The formation energies given here for 9 crystals that contain selenium were obtained by calculation, using PBEsol as implemented in Quantum ESPRESSO 7.5. The mean atomic mass needs no calculation. It is given by the formula of each crystal.

```
crystal       structure  mean atomic mass (u)  formation energy (eV/atom)
CaSeO4           I4_1/a                 30.51                       -1.75
Li4PbSe2I2       P4/mmm                 71.86                       -1.02
Ge3SnTe2Se2         R3m                 93.72                       -0.21
Sn2Pb3Te3Se2       Imm2                139.98                       -0.39
Pb2SeSO6             Pm                 62.14                       -1.21
CdAg2GeSe4         Aem2                 89.58                       -0.25
CaCrSe4        I4_1/amd                 67.99                       -0.61
Ge4SnSe5            R3m                 80.41                       -0.28
NaGaTeSe           P4mm                 74.82                       -0.35
```

Of all crystals in the table, Ge3SnTe2Se2 has the highest formation energy (-0.21 eV/atom) and CaSeO4 the lowest (-1.75 eV/atom). Looking at the mean atomic mass and the formation energy side by side, the two tend to rise together. Sn2Pb3Te3Se2 and CdAg2GeSe4 go against this tendency. The mean atomic mass of Sn2Pb3Te3Se2 (139.98 u) is higher than that of CdAg2GeSe4 (89.58 u), yet its formation energy (-0.39 eV/atom) is lower than the formation energy of CdAg2GeSe4 (-0.25 eV/atom). Among the crystals, 3 contain germanium. Their mean formation energy is -0.25 eV/atom, compared with -0.89 eV/atom for the others.